**Crystals of space group Pm: maximum zone-centre phonon frequency without LO shift and mean nearest-neighbour distance**

Using UPET with PET-MAD-S 1.6, we calculated the maximum zone-centre phonon frequency without LO shift and mean nearest-neighbour distance of 12 crystals of space group Pm. Here are the numbers.

| crystal | max. phonon at Γ, no LO shift (cm⁻¹) | mean nearest-neighbour distance (Å) |
|---|---|---|
| In3Ag3PbSb | 168.2 | 2.83 |
| Sb2As2Te5Se | 202.4 | 2.82 |
| Nb4W3Mo | 204.7 | 2.77 |
| Pt4SiGe3 | 347.8 | 2.47 |
| MgCu3SeS3 | 370.3 | 2.28 |
| Zr3WSi4 | 429.5 | 2.54 |
| ZrNb3Si4 | 451.4 | 2.51 |
| Ti2IrMoSi4 | 469.7 | 2.47 |
| Si5GeP8 | 544.6 | 2.24 |
| AlGa2AsN4 | 877.2 | 1.90 |
| HfWO5 | 913.8 | 1.90 |
| Si2Ge9C5 | 1429.0 | 1.97 |

- On the whole, the mean nearest-neighbour distance goes down as the maximum zone-centre phonon frequency without LO shift goes up: where the maximum zone-centre phonon frequency without LO shift is higher, the mean nearest-neighbour distance is mostly smaller.
- For Zr3WSi4 against Pt4SiGe3 it works the other way: the higher maximum zone-centre phonon frequency without LO shift belongs to Zr3WSi4 (429.5 cm⁻¹ against 347.8 cm⁻¹), but the mean nearest-neighbour distance of Zr3WSi4 is larger (2.54 Å against 2.47 Å).
- ZrNb3Si4 is another exception: its maximum zone-centre phonon frequency without LO shift is higher than that of MgCu3SeS3 (451.4 cm⁻¹ against 370.3 cm⁻¹), yet its mean nearest-neighbour distance is larger (2.51 Å against 2.28 Å).